**Computed values for crystals of space group Pm-3m: density of states near the Fermi level and volume per atom**

The table below lists the density of states near the Fermi level and volume per atom of 6 crystals of space group Pm-3m, all calculated with RPBE in VASP.

```
crystal  DOS within 0.2 eV of the Fermi level (states/eV per atom)  volume per atom (Å³)
Te                                                            0.60                 33.63
Al3NiN                                                        0.27                 12.24
Sc3HfN4                                                       0.15                 11.73
Co3InN                                                        0.56                 11.70
Mn3AlC                                                        0.84                 11.24
Ti4C3N                                                        0.23                 10.21
```

The density of states near the Fermi level does not follow the volume per atom in any evident way here. The largest volume per atom in the table belongs to Te (33.63 Å³), while Ti4C3N has the smallest (10.21 Å³). A similar volume per atom does not guarantee a similar density of states near the Fermi level. For Sc3HfN4 the two values are 11.73 Å³ and 0.15 states/eV per atom, and for Co3InN they are 11.70 Å³ and 0.56 states/eV per atom. Volumes calculated with RPBE tend to be slightly larger than measured values, which makes the resulting densities slightly too low.